The data cover 12 point defects in crystals that contain indium. Their substitution energy and density of states near the Fermi level were computed in the unnamed plane-wave code at the r2SCAN level.

```
crystal,crystal structure,defect,substitution energy (eV),DOS within 0.4 eV of the Fermi level (states/eV per atom)
InBSbN,R3m,"C-doped, cell of 28 atoms",1.10,0.1
NaIn2TlC2,P-6m2,"Zn-doped, cell of 24 atoms",1.04,0.3
In2Au,antifluorite,"Li-doped, cell of 24 atoms",0.68,0.3
GaInSbAs,R3m,"Ge-doped, cell of 28 atoms",0.51,0.1
In2AuSn2,C222,"Li-doped, cell of 30 atoms",0.34,0.4
Nb3In,Pm-3n,"Pb-doped, cell of 32 atoms",0.34,1.2
BaIn9Ir2,P6/mmm,"Zn-doped, cell of 24 atoms",0.32,0.2
GaInSbN,R3m,"Si-doped, cell of 28 atoms",0.02,0.2
Zr6In2Co,P-62m,"Sc-doped, cell of 27 atoms",-0.16,1.0
LuInAu2,Heusler,"Pd-doped, cell of 32 atoms",-0.35,0.4
ScGaInSb3,I4mm,"Zr-doped, cell of 30 atoms",-0.74,0.3
Al2InBSb4,R3m,"Be-doped, cell of 32 atoms",-1.77,0.1
```

The substitution energy ranges from -1.77 eV for Be-doped Al2InBSb4 to 1.10 eV for C-doped InBSbN. The substitution energy varies without a clear pattern when the crystals are compared by density of states near the Fermi level. Only neutral defects are considered. Their energies assume exchange of atoms with the pure elements.